### Calculated densities of states near the Fermi level for crystals that contain titanium

Calculated values of densities of states near the Fermi level for 7 crystals that contain titanium follow. Method: PBE, program: GPAW 26.7.0. All geometries come from a prior relaxation with PBEsol. The column of mean atomic mass was taken from the formulas, not computed.

```
crystal     structure  mean atomic mass (u)  DOS within 0.2 eV of the Fermi level (states/eV per atom)
TiMoN            P3m1                    53                                                       0.40
Ti4Cu3Ir       P4/mmm                    72                                                       1.18
Ba2ZrTiTe6      P-3m1                   118                                                       0.45
TiWSi2Ge2          C2                    72                                                       0.41
HfTiC2         P4/mmm                    63                                                       0.15
HfTi3Si4           Pm                    54                                                       0.29
TiC          P6_3/mmc                    30                                                       0.12
```

Ti4Cu3Ir has the highest density of states near the Fermi level in the table, 1.18 states/eV per atom, and TiC the lowest, 0.12 states/eV per atom. The mean atomic mass and the density of states near the Fermi level tend to increase together across the table. HfTiC2 and TiMoN go against this: HfTiC2 has the higher mean atomic mass (63 u against 53 u), yet its density of states near the Fermi level is lower, 0.15 states/eV per atom against 0.40 states/eV per atom.